## Crystals that contain indium: Poisson's ratio and Young's modulus

For 10 crystals that contain indium, the Poisson's ratio and Young's modulus were calculated with PET-OMAD-S, using UPET, and the results are collected in the table.

| crystal | Poisson's ratio | Young's modulus (GPa) |
|---|---|---|
| Y9ScIn2N12 (C2/m) | 0.236 | 261 |
| NbInC2 (P6_3mc) | 0.370 | 112 |
| InNiBi (half-Heusler) | 0.333 | 82 |
| In7SbAs5P (R3m) | 0.299 | 64 |
| In4Sb3P (Pmm2) | 0.305 | 53 |
| In3CuSb2Te2 (P-4m2) | 0.312 | 51 |
| In2CdS4 (I-4) | 0.262 | 42 |
| In2PdSi2 (P-3m1) | 0.398 | 42 |
| InTlTeS4 (I-4) | 0.232 | 29 |
| InAuSn (Amm2) | 0.445 | 22 |

The Poisson's ratio and the Young's modulus show no clear relation in this table. The Young's modulus spans from 22 GPa for InAuSn to 261 GPa for Y9ScIn2N12. Y9ScIn2N12 and InTlTeS4 have nearly the same Poisson's ratio, 0.236 and 0.232, but clearly different Young's modulus: 261 GPa against 29 GPa.